Crystals that contain yttrium: effective electron mass and effective hole mass

Listed below are 10 crystals that contain yttrium together with their effective electron mass and effective hole mass. These values were obtained from calculations with LAK performed in VASP. Structural relaxation had been carried out separately, with r2SCAN, prior to these calculations. Values of the mean atomic mass were taken from the chemical formula and did not come from the calculations.

```
crystal,electron mass (mₑ),mean atomic mass (u),hole mass (mₑ)
YScIn2N4 (Pm),0.31,52,0.670
Y2Ge2O7 (Fd-3m),0.35,40,1.625
Y3AlInN5 (Imm2),0.38,48,0.552
YSc2Ga2N5 (R3m),0.47,39,0.728
YTaNi2Sn2 (R3m),0.47,104,0.672
Lu2YScO6 (R3),0.56,58,1.261
YNbNi2Sn2 (R3m),0.56,89,0.792
YVNi2Sn2 (R3m),0.79,82,1.075
LaYSc2O6 (P-3m1),0.95,41,1.689
YScTaNbO8 (P2),2.19,45,2.070
```

Among these crystals, Y3AlInN5 had the smallest effective hole mass (0.552 mₑ) and YScTaNbO8 the largest (2.070 mₑ). On the whole, the effective electron mass increased with the effective hole mass, so that crystals with a larger effective hole mass mostly had a larger effective electron mass.

An exception to this tendency was Y2Ge2O7: its effective hole mass was larger than that of YNbNi2Sn2 (1.625 mₑ against 0.792 mₑ), yet its effective electron mass was smaller (0.35 mₑ against 0.56 mₑ). The series YVNi2Sn2 1.075 mₑ, YNbNi2Sn2 0.792 mₑ, YTaNi2Sn2 0.672 mₑ showed an effective hole mass that fell with each step down the group.